This table collects calculated bulk modulus, Debye temperature and formation energy for 20 crystals that contain boron, obtained with PET-OMat-S in UPET.

```
crystal      structure  bulk modulus (GPa)  elastic Debye temperature (K)  formation energy (eV/atom)
CoNi2B3           Cmcm               269.7                         664.78                     -0.2689
FeCoNi2B4         Pmm2               269.2                         692.88                     -0.2994
VCrB2             C2/m               266.0                         969.59                     -0.6876
MnCoB2          P2_1/m               257.7                         766.54                     -0.4028
MnCr2CoB2           Cm               251.6                         710.52                     -0.3602
MnCoB2            Amm2               246.4                         712.86                     -0.3952
Al2GaB3N6         P31m               236.4                         934.17                     -0.8110
CrAlB3              Cm               212.3                         934.32                     -0.0959
MnCoB             Pnma               210.1                         708.83                     -0.3433
MnFe3Co4B4        Amm2               207.6                         640.57                     -0.2839
FeB2            P6/mmm               199.0                         711.13                     -0.0813
Zr2CrB2         P4/mbm               170.8                         583.08                     -0.4987
GdCoAgB2         I-4m2               144.6                         385.11                     -0.0285
GaB5As3P3         P3m1               123.5                         611.50                     -0.0931
Cu2B2SeS3           C2               106.5                         482.36                     -0.2836
YAg3B            Pm-3m                97.4                         255.03                      0.1065
Al3BAsP3          Pmm2                89.7                         525.57                     -0.3367
GaBSbP      I2_12_12_1                84.9                         398.45                      0.0643
Al8Si5B           R-3m                66.8                         274.74                      0.2578
AlInBSb3            Cc                53.5                         260.89                      0.1590
```

As a tendency, Debye temperature and formation energy move in opposite directions across these crystals. The tendency does not hold for CrAlB3 and Zr2CrB2. With 934.32 K against 583.08 K, CrAlB3 leads in Debye temperature, while its formation energy of -0.0959 eV/atom is higher than the -0.4987 eV/atom of Zr2CrB2. Likewise, FeB2 has a higher Debye temperature than Al3BAsP3, with 711.13 K against 525.57 K, and yet the formation energy of FeB2, at -0.0813 eV/atom, is higher than the value of -0.3367 eV/atom for Al3BAsP3. The formation energy ranges from -0.8110 eV/atom for Al2GaB3N6 to 0.2578 eV/atom for Al8Si5B. The formation energy of Al2GaB3N6 is -0.8110 eV/atom and that of CrAlB3 is -0.0959 eV/atom, although their Debye temperature is nearly the same: 934.17 K against 934.32 K.